# Calculated surface energy and work function of films that contain nickel

This section reports surface energy and work function of 12 films that contain nickel, computed with PBE in Quantum ESPRESSO.

| crystal | crystal structure | film | surface energy (J/m²) | work function (eV) |
|---|---|---|---|---|
| Fe4Ni(010) | Fmmm | 8.0 Å | 2.25 | 4.8 |
| In4NiAg(100) | I422 | 10.2 Å | 0.48 | 3.8 |
| NiCu3(110) | Pmmm | 8.3 Å | 1.48 | 4.9 |
| FeNi(11-20) | R-3m | 6.3 Å | 2.22 | 4.2 |
| NiSi(010) | Pmmn | 8.2 Å | 1.59 | 4.9 |
| NiCu2(100) | C2/m | 15.2 Å | 1.99 | 4.4 |
| NbAl2Ni(100) | I-4m2 | 3.8 Å | 1.72 | 3.9 |
| NiAuSb2(11-20) | P-3m1 | 4.2 Å | 0.52 | 4.1 |
| NiPd(100) | C2/m | 17.4 Å | 1.53 | 5.0 |
| Ni2SbTe2(11-20) | P6_3/mmc | 5.8 Å | 0.75 | 4.8 |
| Co2NiIr(100) | P2_1/m | 15.4 Å | 2.52 | 4.7 |
| Zn2AlNi3(101) | P4/mmm | 10.7 Å | 1.79 | 4.2 |

The work function and the surface energy show no consistent trend with respect to each other here. Of the crystals listed, NiPd(100) has the largest work function, at 5.0 eV, and In4NiAg(100) the smallest, at 3.8 eV.